### Screening results: effective hole mass, effective electron mass and mean nearest-neighbour distance for crystals of four elements

Using SIESTA 5.4.2 with optB88-vdW, we computed the effective hole mass, effective electron mass and mean nearest-neighbour distance for a set of 9 crystals of four elements, listed in the table that follows. Mean atomic masses are included for reference. They come from the formulas, not from the calculations.

| crystal | structure | hole mass (mₑ) | mean atomic mass (u) | electron mass (mₑ) | mean nearest-neighbour distance (Å) |
|---|---|---|---|---|---|
| Zr2TiSiO8 | C2/m | 2.00 | 32.2 | 1.03 | 1.905 |
| Mg2GeSnN4 | Pc | 0.49 | 37.0 | 0.19 | 2.000 |
| Sc2GaInO6 | R3 | 3.15 | 37.0 | 0.43 | 2.038 |
| NaMn2InS4 | I-42m | 1.59 | 47.0 | 1.70 | 2.446 |
| Mg5TeSe2S2 | I-4m2 | 0.70 | 47.1 | 0.21 | 2.571 |
| La2ScInO6 | R3 | 1.96 | 53.4 | 0.75 | 2.165 |
| Ta2Sn2Pb4O13 | Imm2 | 1.36 | 77.9 | 0.36 | 2.097 |
| La2MgP2Te | P-6m2 | 0.54 | 81.9 | 0.78 | 2.726 |
| CsGeI2Br | Pmm2 | 0.10 | 107.8 | 0.55 | 3.020 |

- Crystals with a larger mean nearest-neighbour distance mostly have a higher mean atomic mass as well, though the trend is not strict.
- Not every crystal fits, though. NaMn2InS4 has a mean nearest-neighbour distance of 2.446 Å against 2.097 Å for Ta2Sn2Pb4O13, but its mean atomic mass, at 47.0 u, is lower than the 77.9 u of Ta2Sn2Pb4O13.
- The largest mean nearest-neighbour distance belongs to CsGeI2Br and the smallest mean nearest-neighbour distance to Zr2TiSiO8, with 3.020 Å and 1.905 Å respectively.